For 12 crystals of space group I4_1/amd, the volume per atom and density were calculated with PBE using VASP 6.6.1, and the results are collected in the table below. The calculations do not produce the mean atomic mass, which is determined by the formula of each crystal.

| crystal | volume per atom (Å³) | density (g/cm³) | mean atomic mass (u) |
|---|---|---|---|
| TaW | 17.1 | 17.764 | 182 |
| HfNbO4 | 10.7 | 8.712 | 56 |
| ScCd2 | 22.1 | 6.769 | 90 |
| AlAg | 17.0 | 6.591 | 67 |
| LuVO4 | 13.2 | 6.086 | 48 |
| NbO2 | 12.0 | 5.755 | 42 |
| ScZn2 | 17.3 | 5.608 | 59 |
| GdVO4 | 14.1 | 5.349 | 45 |
| SnSiO4 | 11.0 | 5.299 | 35 |
| LaAsO4 | 15.4 | 4.996 | 46 |
| LiGaO2 | 9.1 | 4.969 | 27 |
| LiAlO2 | 8.0 | 3.404 | 16 |

The largest volume per atom in the table belongs to ScCd2, at 22.1 Å³, and the smallest to LiAlO2, at 8.0 Å³. The mean atomic mass and the volume per atom broadly move together: crystals with a higher mean atomic mass mostly show a larger volume per atom. For HfNbO4 and GdVO4 the pattern is reversed: HfNbO4 has the higher mean atomic mass (56 u vs 45 u) but the smaller volume per atom (10.7 Å³ vs 14.1 Å³).